# Minimum optical phonon frequency, minimum direct gap, density and effective hole mass in crystals of space group R3 that contain sulfur, computed values

Each row is one of 6 crystals of space group R3 that contain sulfur. The columns give the minimum optical phonon frequency, minimum direct gap, density and effective hole mass. These are calculated values (PBEsol, the unnamed code).

| crystal | min. optical phonon at Γ (cm⁻¹) | minimum direct gap (eV) | density (g/cm³) | hole mass (mₑ) |
|---|---|---|---|---|
| Mg6Se5S | 57 | 2.6 | 3.1 | 0.57 |
| Mg2GeSnS6 | 89 | 1.2 | 3.6 | 0.74 |
| AlGa2InS6 | 75 | 1.1 | 4.2 | 0.61 |
| AlGaIn2S6 | 73 | 1.1 | 4.4 | 0.64 |
| Zn6Se5S | 54 | 1.4 | 5.2 | 0.29 |
| Cu6Hg3As4S12 | 37 | 0.4 | 5.6 | 0.21 |

As a rule, a higher minimum optical phonon frequency comes with a larger effective hole mass. There may be exceptions. Not all crystals follow it. AlGa2InS6 has a higher minimum optical phonon frequency than AlGaIn2S6, 75 cm⁻¹ versus 73 cm⁻¹. Its effective hole mass, however, is smaller: 0.61 mₑ versus 0.64 mₑ. The minimum optical phonon frequency is highest for Mg2GeSnS6 (89 cm⁻¹) and lowest for Cu6Hg3As4S12 (37 cm⁻¹).